The table below gives the change in volume per atom and distance to the site's neighbours for 8 point defects in crystals that contain tin. All numbers come from PBE calculations run in VASP 6.6.1.

| crystal | crystal structure | defect | change in volume (%) | mean distance to neighbours (Å) |
|---|---|---|---|---|
| SnPb4S5 | R-3m | 20% Br | 5.7 | 3.31 |
| HfNiSn | half-Heusler | Sb-doped, cell of 24 atoms | -0.1 | 2.63 |
| Si4Ge3Sn3 | Imm2 | 12.5% Ga | 0.7 | 2.57 |
| Si2Ge3Sn | P3m1 | 16.7% P | -1.4 | 2.46 |
| ZnSnAsP | Pmm2 | Cu-doped, cell of 32 atoms | -1.0 | 2.35 |
| SiSnC2 | R3m | Pb-doped, cell of 28 atoms | 3.7 | 2.31 |
| ZnSnO2 | Pm | 25% N | -4.9 | 2.09 |
| SnO2 | P4_2/mnm | Al-doped, cell of 24 atoms | -2.9 | 1.97 |

The columns for change in volume per atom and distance to the site's neighbours show a trend. The distance to the site's neighbours mostly increases as the change in volume per atom increases. The trend does not hold for Pb-doped SiSnC2 and Sb-doped HfNiSn. Pb-doped SiSnC2 has a change in volume per atom of 3.7 %, while Sb-doped HfNiSn has -0.1 %. However, Pb-doped SiSnC2 has a distance to the site's neighbours of 2.31 Å, which is smaller than the 2.63 Å of Sb-doped HfNiSn. Of all crystals in the table, SnPb4S5 with 20% Br has the largest change in volume per atom, at 5.7 %. ZnSnO2 with 25% N has the smallest change in volume per atom, at -4.9 %.